Crystals of space group Imm2, calculated band gaps

The following values of band gaps were calculated for 12 crystals of space group Imm2 with PBE, using GPAW. The crystal structures had been relaxed beforehand with PBEsol. No calculation is involved in the mean atomic mass, which is determined by the formula.

| crystal | mean atomic mass (u) | band gap (eV) |
|---|---|---|
| YScGaN3 | 41 | 1.0 |
| Ti2TaVMo2 | 87 | 0.0 |
| Mg2Zn2SiGeO8 | 29 | 2.6 |
| YAlGaN3 | 38 | 1.5 |
| Cs2TiBr2Cl4 | 68 | 1.6 |
| Ga3BiAsP | 87 | 0.0 |
| BaSn2PbO6 | 68 | 1.3 |
| Cd4HgTe5 | 129 | 0.4 |
| ScAlInN3 | 38 | 2.0 |
| YScInN3 | 48 | 1.1 |
| Si2GeSn3N8 | 43 | 0.9 |
| Si5Ge2Sn2C | 54 | 0.0 |

In most cases, a higher mean atomic mass goes with a smaller band gap. The tendency does not hold for Cs2TiBr2Cl4 and YScGaN3. Although Cs2TiBr2Cl4 has the higher mean atomic mass, 68 u compared with 41 u, its band gap of 1.6 eV is larger than the 1.0 eV of YScGaN3.

The results do not indicate which of these crystals can actually be made. Some of them have so far only been proposed on paper.